### Computed volume per atom and minimum optical phonon frequency for crystals that contain sulfur

Calculations with PBEsol in GPAW 26.7.0 were carried out for 11 crystals that contain sulfur. The resulting volume per atom and minimum optical phonon frequency are summarized in the table.

```
crystal            volume per atom (Å³)  min. optical phonon at Γ (cm⁻¹)
Sr2PtSO6 (C2/m)                   13.96                              105
LiNbS2 (P6_3/mmc)                 15.43                               62
NbInS2 (P-6m2)                    20.00                               19
MnCdS2 (P3m1)                     22.88                               49
Na2CdSiS4 (I-42m)                 23.89                               60
Cd2HgS3 (I-4m2)                   24.94                               33
Ta2S5 (Pmmn)                      25.32                               21
CaSO4 (F-43m)                     25.36                              -30
Pb6SeS5 (C2/m)                    26.05                               38
Hg3TeS2 (I-4m2)                   28.41                               18
ZnHg2Te2S (Imm2)                  28.96                               17
```

Crystals with a higher minimum optical phonon frequency tend to have a smaller volume per atom. One deviation is seen for Pb6SeS5 compared with NbInS2: the minimum optical phonon frequency is higher for Pb6SeS5 (38 cm⁻¹) than for NbInS2 (19 cm⁻¹), whereas the volume per atom of Pb6SeS5 (26.05 Å³) is larger than that of NbInS2 (20.00 Å³). Hg3TeS2 and CaSO4 likewise run counter to the trend, since for Hg3TeS2 a higher minimum optical phonon frequency (18 cm⁻¹ versus -30 cm⁻¹) is accompanied by a larger volume per atom (28.41 Å³ versus 25.36 Å³).

Imaginary frequencies are given as negative values in the table. Their presence shows that the structure is unstable in this form.